The maximum zone-centre phonon frequency without LO shift, mean nearest-neighbour distance and band gap of 6 crystals that contain indium were calculated with r2SCAN. The program was VASP. The results are in the table.

```
crystal           max. phonon at Γ, no LO shift (cm⁻¹)  mean nearest-neighbour distance (Å)  band gap (eV)
YScIn2N4 (P2/m)                                  607.3                                 2.32           2.19
YScInN3 (I4mm)                                   590.8                                 2.27           1.07
In4AsP3 (Pmm2)                                   330.9                                 2.57           0.75
AlInCO (P6_3mc)                                  817.1                                 1.97           0.71
InAgSe2 (I-42d)                                  206.6                                 2.62           0.37
InPt (CsCl type)                                 125.7                                 2.85           0.00
```

InPt has the largest mean nearest-neighbour distance in the table, 2.85 Å. The smallest mean nearest-neighbour distance belongs to AlInCO, with 1.97 Å. There is a trend. A higher maximum zone-centre phonon frequency without LO shift tends to go with a smaller mean nearest-neighbour distance. YScIn2N4 has a higher maximum zone-centre phonon frequency without LO shift than YScInN3 (607.3 cm⁻¹ against 590.8 cm⁻¹). Yet its mean nearest-neighbour distance is larger: 2.32 Å against 2.27 Å.